## Volume per atom and density of crystals that contain aluminium: calculated values

For 14 crystals that contain aluminium, the volume per atom and density were calculated with PBE, using the unnamed plane-wave code, and are listed below. Unlike the other columns, the mean atomic mass comes directly from the formula.

| crystal | structure | mean atomic mass (u) | volume per atom (Å³) | density (g/cm³) |
|---|---|---|---|---|
| Al2FeB6 | R-3m | 19 | 8.2 | 3.9 |
| LuScAl2O6 | P-3m1 | 37 | 11.1 | 5.5 |
| Al4Fe2CoNi | P4/mmm | 42 | 11.8 | 6.0 |
| AlCo8Mo3 | R3m | 66 | 12.1 | 9.0 |
| Al4Cu15 | P4/mmm | 56 | 12.8 | 7.2 |
| YAlGaN3 | Cm | 38 | 13.1 | 4.8 |
| Al3NiRu2 | Pmmm | 57 | 13.1 | 7.2 |
| La2ScAlO6 | P-6m2 | 45 | 14.5 | 5.1 |
| TiNb5AlRu7 | Amm2 | 89 | 15.5 | 9.6 |
| Al3Ga2 | C2/m | 44 | 17.2 | 4.2 |
| AlIn3P2N2 | Amm2 | 58 | 19.2 | 5.0 |
| La2TiAlS6 | P4/mmm | 55 | 20.8 | 4.4 |
| Al2Ga2SbAs3 | R3m | 67 | 25.1 | 4.5 |
| AlGa2InSb4 | Cm | 96 | 31.6 | 5.0 |

As a tendency, the crystals with the larger volumes per atom also have the higher mean atomic masses. The tendency does not hold for Al3Ga2 compared with AlCo8Mo3. Although the volume per atom of Al3Ga2 is larger, at 17.2 Å³ against 12.1 Å³, its mean atomic mass of 44 u is lower than the 66 u of AlCo8Mo3. A mean volume per atom of 21.8 Å³ is found for the 4 crystals that contain gallium, compared with 13.9 Å³ for the rest.

With PBE, calculated volumes are usually a little too large, which makes the densities a little too low.